# Calculated minimum direct gap and formation energy for crystals that contain chlorine

This table covers 10 crystals that contain chlorine. It shows minimum direct gap and formation energy. Each value is a PBE result from Quantum ESPRESSO 7.5.

```
crystal	minimum direct gap (eV)	formation energy (eV/atom)
Cs2Au2Br5Cl (Fmm2)	0.8	-1.02
Na2YAuCl6 (Fm-3m)	2.3	-1.49
Li4AgCl5 (R-3m)	3.3	-1.57
Rb4AgCl5 (Immm)	2.8	-1.65
Na2TiCl6 (Fm-3m)	2.0	-1.66
Li4Br3Cl (Pm-3m)	5.2	-1.67
K4Br3Cl (Pm-3m)	4.5	-1.88
Cs2BrCl (C2/m)	4.4	-1.95
CsRbZrCl6 (F-43m)	3.7	-2.05
SrCl2 (fluorite)	5.5	-2.55
```

There is a tendency here. Crystals with a larger minimum direct gap mostly show a lower formation energy. Take Li4Br3Cl and CsRbZrCl6. Li4Br3Cl has the larger minimum direct gap, 5.2 eV against 3.7 eV. But its formation energy is higher, -1.67 eV/atom against -2.05 eV/atom.